# Crystals that contain arsenic: elastic constant C11 and minimum optical phonon frequency

Listed are 8 crystals that contain arsenic together with their elastic constant C11 and minimum optical phonon frequency. The values were calculated in UPET 0.3.1 with PET-OMat-S.

| crystal | structure | C11 (GPa) | min. optical phonon at Γ (cm⁻¹) |
|---|---|---|---|
| BaNiCuAs2 | I-4m2 | 110 | 15.4 |
| Cu2AuAsS4 | P-42m | 88 | 30.9 |
| KMnRuAs2 | I-4m2 | 73 | 94.7 |
| Li3As | Fm-3m | 54 | 174.7 |
| InBAsP | R3m | 115 | 77.4 |
| VCo2MoAs4 | P-6m2 | 176 | 92.2 |
| Cd2AsCl | R-3m | 62 | −51.2 |
| ScPd7As2 | I4/mmm | 180 | 66.6 |

The elastic constant C11 does not appear to follow the minimum optical phonon frequency in any systematic way for the crystals listed here. At the upper end of the minimum optical phonon frequency values stands Li3As, with 174.7 cm⁻¹. At the lower end stands Cd2AsCl, with −51.2 cm⁻¹.

An imaginary phonon frequency is shown in the table as a negative value. Such a frequency indicates that the structure does not represent a stable form.